For this numerical experiment the maximum gap near the Fermi level, distance to the site's neighbours and change in volume per atom of 8 point defects in crystals that contain tin were calculated with PBEsol, using the unnamed plane-wave code, and the results are collected in the following table.

| crystal | crystal structure | defect | max. gap near the Fermi level (eV) | mean distance to neighbours (Å) | change in volume (%) |
|---|---|---|---|---|---|
| SnO2 | Pbcn | 25% Mn | 1.20 | 1.912 | -6.3 |
| ZnSnP2 | I-42d | B-doped, cell of 40 atoms | 0.98 | 2.036 | -4.0 |
| Si4SnC5 | Cm | Ga-doped, cell of 50 atoms | 0.85 | 2.036 | -1.1 |
| SnS2 | Fd-3m | Ge-doped, cell of 48 atoms | 0.94 | 2.434 | -1.1 |
| Ti2SnO6 | C2 | Sb-doped, cell of 36 atoms | 2.24 | 1.967 | -0.7 |
| CuSnF6 | P-1 | Pb-doped, cell of 32 atoms | 1.48 | 2.111 | 1.7 |
| MgZnGeSnO6 | R3 | Cd-doped, cell of 40 atoms | 2.24 | 2.141 | 2.1 |
| BaSnO3 | cubic perovskite | 16.7% S | 0.62 | 2.463 | 12.4 |

Crystals with a larger change in volume per atom tend to have a larger distance to the site's neighbours as well, although the trend is not strict. Not all crystals follow the trend, as Pb-doped CuSnF6 and Ge-doped SnS2 show. The change in volume per atom is larger for Pb-doped CuSnF6 (1.7 % versus -1.1 %), but the distance to the site's neighbours of Pb-doped CuSnF6, 2.111 Å, is smaller than that of Ge-doped SnS2, 2.434 Å. Of all the crystals listed, BaSnO3 with 16.7% S shows the largest change in volume per atom (12.4 %) and SnO2 with 25% Mn the smallest (-6.3 %).